Formation energy, band gap and volume per atom of crystals that contain selenium

The table below lists formation energy, band gap and volume per atom for 7 crystals that contain selenium. All values were calculated with r2SCAN+D3(BJ) in VASP.

| crystal | formation energy (eV/atom) | band gap (eV) | volume per atom (Å³) |
|---|---|---|---|
| K3NaSe2O6 (P-3) | −1.662 | 4.818 | 16.6 |
| Hf3TeSe5 (P3m1) | −1.462 | 0.000 | 26.0 |
| ZrHfTeSe3 (P3m1) | −1.422 | 0.000 | 26.6 |
| ZrTiSn3Se10 (Cm) | −0.785 | 0.000 | 25.5 |
| Bi3SbTeSe3S2 (Cm) | −0.387 | 0.526 | 28.5 |
| Bi2Sb2Te3Se3 (C2/m) | −0.272 | 0.176 | 30.9 |
| Na2Ga2TeSe3 (P3m1) | −0.248 | 0.000 | 28.1 |

The formation energy of Na2Ga2TeSe3 is the highest here, −0.248 eV/atom. The formation energy of K3NaSe2O6 is the lowest, −1.662 eV/atom. Crystals with a higher formation energy mostly have a larger volume per atom as well. It is a tendency, not a strict rule. ZrTiSn3Se10 and Hf3TeSe5 go against this. ZrTiSn3Se10 has the higher formation energy, −0.785 eV/atom against −1.462 eV/atom. Yet its volume per atom is smaller, 25.5 Å³ against 26.0 Å³.